Point defects in crystals that contain gallium: maximum shift of a host atom, density of states near the Fermi level and outward shift of the neighbours

The table lists the maximum shift of a host atom, density of states near the Fermi level and outward shift of the neighbours of 12 point defects in crystals that contain gallium, calculated with PBEsol in the unnamed code.

```
crystal,crystal structure,defect,max. shift of a host atom (Å),DOS within 0.4 eV of the Fermi level (states/eV per atom),mean outward shift of neighbours (Å)
LaMgGa,P-62m,"La-on-Ga antisite (next to 6 La and 3 Mg), cell of 27 atoms",0.195,0.69,0.10
GaInP2,R-3m,"In vacancy, cell of 27 atoms",0.097,0.52,0.09
Ga2Ag9Sn,P-3m1,"Sn-on-Ga antisite, cell of 36 atoms",0.062,0.30,0.05
Sc6GaTe2,P-62m,"Te-on-Sc antisite (12-fold site), cell of 27 atoms",0.380,0.96,0.03
LaGa3Pd2,P6/mmm,"Pd-on-Ga antisite, cell of 36 atoms",0.119,0.47,0.00
V5Ga2C3,R-3m,"V-on-Ga antisite, cell of 40 atoms",0.022,0.57,0.00
ScZrGa2Ge2,Amm2,"Sc-on-Ge antisite (next to 4 Ga, 2 Ge, 4 Sc and 2 Zr), cell of 36 atoms",0.184,0.47,0.00
GaInAsN,R3m,"Ga-on-As antisite, cell of 28 atoms",0.117,0.15,-0.01
Mg6GaSb,Pmm2,"Mg-on-Sb antisite, cell of 32 atoms",0.055,0.45,-0.02
AlGa3P2N2,P3m1,"P vacancy (next to 3 Al and 1 Ga), +2.4% biaxial strain in the (0001) plane, cell of 31 atoms",0.219,0.10,-0.06
Ga5Pd,I4/mcm,"Pd-on-Ga antisite (9-fold site), cell of 48 atoms",0.186,0.29,-0.07
HfTiGa4,I-4m2,"Hf vacancy, cell of 23 atoms",0.158,0.38,-0.07
```

The Te-on-Sc antisite in Sc6GaTe2 has the highest density of states near the Fermi level in the table (0.96 states/eV per atom), and the P vacancy in AlGa3P2N2 has the lowest density of states near the Fermi level (0.10 states/eV per atom). In most cases, the outward shift of the neighbours is larger where the density of states near the Fermi level is higher. The Pd-on-Ga antisite in LaGa3Pd2 has a higher density of states near the Fermi level than the Sn-on-Ga antisite in Ga2Ag9Sn (0.47 states/eV per atom against 0.30 states/eV per atom). Its outward shift of the neighbours is nevertheless smaller: 0.00 Å against 0.05 Å.